The minimum optical phonon frequency and density given here for 10 crystals of space group P4/nmm are calculated values (PBE+D3(BJ), the unnamed code).

| crystal | min. optical phonon at Γ (cm⁻¹) | density (g/cm³) |
|---|---|---|
| LiHO | 285.9 | 1.575 |
| FeS | 255.0 | 4.720 |
| CuS | 130.3 | 4.873 |
| CaHBr | 84.7 | 3.532 |
| PbO | 80.9 | 9.120 |
| SrIF | 61.6 | 4.922 |
| YBiS2O | 30.0 | 5.958 |
| CuSnO2 | 27.0 | 6.165 |
| LaBiTe2O | 18.9 | 7.176 |
| BaBiS2F | -95.7 | 5.840 |

Among the listed crystals, the density is highest for PbO (9.120 g/cm³) and lowest for LiHO (1.575 g/cm³). A higher density is mostly accompanied by a lower minimum optical phonon frequency in this table. PbO and BaBiS2F do not follow this trend. PbO has the higher density (9.120 g/cm³ against 5.840 g/cm³), but its minimum optical phonon frequency is higher (80.9 cm⁻¹ against -95.7 cm⁻¹).

By convention, imaginary frequencies are given here as negative numbers. Where one occurs, the structure is not stable in the form considered.